**Volume per atom and density of states near the Fermi level of crystals of space group I4_1/amd**

Using PBE+D3(BJ) in CP2K 2026.2, we calculated the volume per atom and density of states near the Fermi level of 8 crystals of space group I4_1/amd, and the results are listed below. For mean atomic mass, the formula is all that is needed, so this column is not a calculated property.

```
crystal  volume per atom (Å³)  DOS within 0.2 eV of the Fermi level (states/eV per atom)  mean atomic mass (u)
Sn2N                   18.777                                                      0.440                  83.8
HgBr                   30.365                                                      0.686                 140.2
Sn2O                   19.969                                                      0.245                  84.5
Ge                     18.930                                                      0.400                  72.6
Si                     14.629                                                      0.342                  28.1
Sn                     27.929                                                      0.482                 118.7
Sn2P                   23.490                                                      0.367                  89.5
Sn2C                   18.380                                                      0.341                  83.1
```

In most cases, the crystals with a higher mean atomic mass also show a larger volume per atom. Exceptions exist. For Sn2N, the mean atomic mass is 83.8 u and the volume per atom 18.777 Å³, for Ge they are 72.6 u and 18.930 Å³, so the mean atomic mass of Sn2N is higher while its volume per atom is smaller. The table spans volume per atom values from 14.629 Å³ for Si up to 30.365 Å³ for HgBr.